The elastic constant C11 and estimated Vickers hardness of crystals of space group P3m1

For each of 11 crystals of space group P3m1, the table gives the elastic constant C11 and estimated Vickers hardness as calculated with MACE-MPA-0 in MACE 0.3.16.

```
crystal,C11 (GPa),estimated Vickers hardness (GPa)
In3SbAs2,76,2.7
GaIn3As2N2,118,4.7
Al3SbAs2,111,4.4
Al2Ga4SbAs5,107,4.6
Al2BN3,338,14.4
SiGe3Sn2,92,3.4
Al2In4PN5,172,7.0
Al2Ga3InN6,314,13.7
Ga3SbAs2,93,4.0
In2PN,127,4.4
GaIn2AsP2,104,4.1
```

The estimated Vickers hardness ranges from 2.7 GPa for In3SbAs2 to 14.4 GPa for Al2BN3. Crystals with a higher elastic constant C11 tend to have a higher estimated Vickers hardness as well. One departure from the tendency involves In2PN and Al2Ga4SbAs5. Although In2PN has the higher elastic constant C11 of the two, at 127 GPa against 107 GPa, its estimated Vickers hardness of 4.4 GPa is lower than the 4.6 GPa of Al2Ga4SbAs5.